For 11 crystals of space group R-3m I computed the degrees of spin polarisation near the Fermi level using r2SCAN+rVV10 as implemented in VASP 6.6.1. The values are collected below. The crystal structures were relaxed beforehand with PBEsol, not with the method used here. The mean atomic mass is determined by the formula and is not a computed result.

```
crystal  degree of spin polarisation (%)  mean atomic mass (u)
CrPtO2                              5.09                  69.8
CoRu                                9.48                  80.0
CrMoC2                             23.03                  43.0
Ni2PdPt                            51.27                 104.7
FePd                               66.76                  81.1
FeNi2Au                            67.94                  92.6
FeNi2Pt                            69.18                  92.1
Fe2Ni3                             71.00                  57.6
CoNi2Pt                            71.98                  92.8
CoNi                               73.84                  58.8
NaPrS2                            100.00                  57.0
```

The degree of spin polarisation near the Fermi level and the mean atomic mass appear unrelated here.